Crystals of four elements, with calculated density, volume per atom, formation energy and maximum zone-centre phonon frequency without LO shift

The table below lists the density, volume per atom, formation energy and maximum zone-centre phonon frequency without LO shift of 18 crystals of four elements, all calculated with SevenNet-l3i5 in SevenNet.

| crystal | structure | density (g/cm³) | volume per atom (Å³) | formation energy (eV/atom) | max. phonon at Γ, no LO shift (cm⁻¹) |
|---|---|---|---|---|---|
| NbBiH2O6 | R-3 | 6.663 | 9.97 | -1.179 | 1275.13 |
| SiGe2SnO8 | Immm | 5.809 | 10.01 | -1.790 | 840.28 |
| Sc2AlGaO6 | R3 | 4.402 | 10.66 | -2.932 | 654.30 |
| HfTi2NbO8 | P-4m2 | 6.398 | 10.71 | -2.882 | 660.30 |
| TaNbVC3 | I4mm | 9.303 | 10.73 | -0.514 | 762.02 |
| HfSiSn2O8 | P2/m | 6.932 | 11.42 | -2.263 | 799.35 |
| LuAlSi2O7 | C2/c | 4.876 | 11.46 | -2.986 | 1128.32 |
| LaTaSi2O8 | I-4m2 | 5.795 | 12.03 | -2.839 | 1020.67 |
| Ca2NbRuO6 | I4/m | 5.008 | 12.27 | -2.324 | 752.50 |
| LiAlSn2O6 | Pmm2 | 4.844 | 12.59 | -1.742 | 892.52 |
| MnFe2Co5Pt4 | Pmmm | 13.557 | 12.67 | -0.150 | 239.68 |
| Na3Sc3Ga2N6 | P-6 | 3.671 | 13.81 | -0.577 | 592.36 |
| Sr2NbSnO6 | C2/m | 5.786 | 13.86 | -2.458 | 499.35 |
| Sr2ZrHfO6 | Amm2 | 6.176 | 14.55 | -3.279 | 747.24 |
| CaLi2ZrS4 | Pc | 2.851 | 19.90 | -1.588 | 359.43 |
| GaInBAs3 | P3m1 | 5.293 | 21.97 | 0.053 | 619.61 |
| Cu2HgSnSe4 | I-4 | 6.202 | 25.51 | -0.279 | 197.87 |
| Ba2ClOF | Cmme | 4.245 | 27.00 | -2.958 | 430.96 |

The highest maximum zone-centre phonon frequency without LO shift in the table belongs to NbBiH2O6 (1275.13 cm⁻¹), and the lowest to Cu2HgSnSe4 (197.87 cm⁻¹). Crystals with a larger volume per atom tend to have a lower maximum zone-centre phonon frequency without LO shift, although the trend is not without exceptions.

LiAlSn2O6 and Sc2AlGaO6 run counter to this tendency. LiAlSn2O6 has the larger volume per atom of the two, 12.59 Å³ against 10.66 Å³, but a higher maximum zone-centre phonon frequency without LO shift, 892.52 cm⁻¹ against 654.30 cm⁻¹. The 12 crystals that contain oxygen have a mean maximum zone-centre phonon frequency without LO shift of 808.41 cm⁻¹, compared with 461.83 cm⁻¹ for the others.